Calculations with WC in GPAW supplied the minimum direct gaps of the 7 crystals that contain oxygen shown in the table. Before these calculations, the structures had been relaxed using r2SCAN. Mean atomic masses in the table follow from the formulas and are not outputs of the calculations.

<table>
<tr><th>crystal</th><th>structure</th><th>minimum direct gap (eV)</th><th>mean atomic mass (u)</th></tr>
<tr><td>AlAsO4</td><td>I-4</td><td>4.73</td><td>27.7</td></tr>
<tr><td>KScHf2O6</td><td>Amm2</td><td>3.64</td><td>53.7</td></tr>
<tr><td>Hf2N2O</td><td>I4/mmm</td><td>2.11</td><td>80.2</td></tr>
<tr><td>BaSrPt2O6</td><td>P-6m2</td><td>1.89</td><td>71.1</td></tr>
<tr><td>Zr2HfGeO8</td><td>Cm</td><td>3.74</td><td>46.8</td></tr>
<tr><td>Ba2TiSnO6</td><td>Fm-3m</td><td>2.96</td><td>53.7</td></tr>
<tr><td>TiSiO4</td><td>Pmc2_1</td><td>3.76</td><td>23.3</td></tr>
</table>

Among the crystals listed, AlAsO4 has the largest minimum direct gap, at 4.73 eV, and BaSrPt2O6 the smallest minimum direct gap, at 1.89 eV. On the whole, the minimum direct gap falls as the mean atomic mass rises, though the trend admits exceptions. One departure from the trend concerns AlAsO4 and TiSiO4. The mean atomic mass is 27.7 u for AlAsO4 and 23.3 u for TiSiO4, while the minimum direct gap is 4.73 eV and 3.76 eV respectively, so the minimum direct gap of AlAsO4 is larger.